Below you find the mean nearest-neighbour distance and formation energy for 14 crystals that contain antimony. The numbers are calculated values. We used PBEsol in GPAW 26.7.0.

```
crystal                mean nearest-neighbour distance (Å)  formation energy (eV/atom)
AlIn3Sb2As2 (Fmm2)                                    2.60                       -0.15
In3Sb2As (I-4m2)                                      2.73                       -0.11
ZrGeSb (P4/nmm)                                       2.82                       -0.69
NaHgSb (P6_3/mmc)                                     3.00                       -0.23
GaB2Sb2As (Imm2)                                      2.20                        0.17
Sb3Se2S (P-3m1)                                       2.88                       -0.08
Al3SbAs4 (P-43m)                                      2.51                       -0.14
BiSb3 (Fm-3m)                                         3.27                        0.17
InSbS4 (Cmmm)                                         2.53                       -0.14
Al2In2BiSbAs2 (Pmm2)                                  2.59                       -0.12
CdCuSb (half-Heusler)                                 2.71                       -0.02
Al2GaInSb4 (Cm)                                       2.67                       -0.11
LiAuSb (P4/nmm)                                       2.77                       -0.19
CdSb (P4/mmm)                                         2.89                        0.13
```

In this table, the formation energy and the mean nearest-neighbour distance show no clear relation.